## Table of distance to the site's neighbours, density of states near the Fermi level and change in volume per atom for point defects in crystals that contain aluminium

For 6 point defects in crystals that contain aluminium, the table gives the distance to the site's neighbours, density of states near the Fermi level and change in volume per atom as calculated with PBE in CP2K.

```
crystal  crystal structure    defect  mean distance to neighbours (Å)  DOS within 0.4 eV of the Fermi level (states/eV per atom)  change in volume (%)
Ta3Al5              P4/mmm     5% Si                            2.818                                                      0.449                -0.266
Nb3Al                Pm-3n  12.5% Mg                            2.977                                                      1.288                 0.676
Al3Co           Cu3Au type    25% Ni                            2.694                                                      0.449                 0.851
Al3Ni                 Cmmm  12.5% Pd                            2.776                                                      0.428                 1.092
Nb4AlC3           P6_3/mmc  12.5% Hf                            2.212                                                      0.245                 1.180
LiAlSi              P4/nmm    25% Cd                            2.901                                                      0.211                 3.087
```

- In most cases, where the density of states near the Fermi level is higher, the change in volume per atom is smaller.
- Nb3Al with 12.5% Mg and Ta3Al5 with 5% Si go against this tendency: Nb3Al with 12.5% Mg has the higher density of states near the Fermi level of the two (1.288 states/eV per atom against 0.449 states/eV per atom), yet its change in volume per atom, 0.676 %, is larger than that of Ta3Al5 with 5% Si, -0.266 %.
- With 1.288 states/eV per atom, Nb3Al with 12.5% Mg has the highest density of states near the Fermi level of all, while the density of states near the Fermi level of LiAlSi with 25% Cd, 0.211 states/eV per atom, is the lowest in the table.